The following table gives calculated mean nearest-neighbour distance and surface energy for 9 films with (100) faces that contain arsenic. The calculations used MACE-MPA-0 as implemented in MACE 0.3.16.

```
crystal	crystal structure	film	mean nearest-neighbour distance (Å)	surface energy (J/m²)
FeAs2(100)	Pnnm	7.9 Å	2.294	1.82
NiAs2(100)	Pnnm	9.3 Å	2.322	1.18
GaNiPdAs(100)	Pmn2_1	7.0 Å	2.402	1.00
AlGa4As5(100)	I-4	13.5 Å	2.498	0.84
Ga5Sb4As(100)	I-4	9.5 Å	2.637	0.60
CdCoAs(100)	P4/nmm	10.0 Å	2.467	0.58
Al3SbAs2(100)	Imm2	6.2 Å	2.475	0.56
AlGa2SbAs2(100)	I-4m2	6.3 Å	2.491	0.52
GaIn2As3(100)	Imm2	4.2 Å	2.510	0.41
```

Crystals with a larger mean nearest-neighbour distance generally have a lower surface energy. Take Ga5Sb4As(100) and AlGa2SbAs2(100). The mean nearest-neighbour distance of Ga5Sb4As(100) is larger, 2.637 Å against 2.491 Å, but its surface energy, 0.60 J/m², is higher than that of AlGa2SbAs2(100), 0.52 J/m².